We report calculated minimum direct gap and refractive index for 9 crystals that contain aluminium. Calculations used PBE+D3(BJ) in Quantum ESPRESSO. Structural relaxation was performed with PBE before the property calculations. Mean atomic masses are derived from the formulae and do not result from the calculations.

| crystal | minimum direct gap (eV) | mean atomic mass (u) | long-wavelength refractive index |
|---|---|---|---|
| AlHO2 (Pmn2_1) | 5.7 | 15.00 | 1.791 |
| AlN (wurtzite) | 4.1 | 20.49 | 2.123 |
| AlAgO2 (R-3m) | 1.7 | 41.71 | 2.426 |
| K2NaAlF6 (Fm-3m) | 6.9 | 24.22 | 1.403 |
| AlN (NiAs type) | 4.8 | 20.49 | 2.292 |
| LiAlO2 (R-3m) | 6.3 | 16.48 | 1.762 |
| NaAlO2 (R-3m) | 4.8 | 20.49 | 1.730 |
| AlN (zinc blende) | 4.0 | 20.49 | 2.141 |
| AlN (P6_3/mmc) | 3.3 | 20.49 | 2.148 |

The refractive index ranges from 1.403 for K2NaAlF6 to 2.426 for AlAgO2. Crystals with a higher refractive index tend to have a smaller minimum direct gap. Compared with AlN (zinc blende), AlN (NiAs type) has a higher refractive index (2.292 against 2.141), while its minimum direct gap is larger (4.8 eV against 4.0 eV). For the subset of 4 crystals that contain nitrogen, the mean refractive index is 2.176. For the remaining crystals it is 1.822.